# Band gap and Grüneisen parameter of crystals that contain beryllium

Here we look at 11 crystals that contain beryllium. For each one, PBEsol calculations in VASP 6.6.1 gave the band gap and Grüneisen parameter shown in the table.

| crystal | band gap (eV) | Grüneisen parameter at 300 K |
|---|---|---|
| Be2AlRh3 (P-3m1) | 0.0 | 1.810 |
| BeRh (CsCl type) | 0.0 | 1.795 |
| Be5Pt (F-43m) | 0.2 | 1.593 |
| BeNi (CsCl type) | 0.0 | 1.544 |
| Ti2BeRu (P4/mmm) | 0.0 | 1.501 |
| TiBeSi (P6_3/mmc) | 0.0 | 1.227 |
| Be3HgS4 (P-43m) | 2.3 | 0.869 |
| Zn2BeSe3 (I-4m2) | 1.9 | 0.839 |
| BeSnAs2 (I-42d) | 0.6 | 0.651 |
| BeHg3S4 (P-43m) | 0.4 | 0.647 |
| BeSnP2 (I-42d) | 0.8 | 0.602 |

The Grüneisen parameter ranges from 0.602 for BeSnP2 up to 1.810 for Be2AlRh3. In most cases a crystal with a larger Grüneisen parameter than another has a smaller band gap. TiBeSi and Be5Pt break the rule: Be5Pt has a larger Grüneisen parameter (1.593 against 1.227) and still a larger band gap (0.2 eV against 0.0 eV).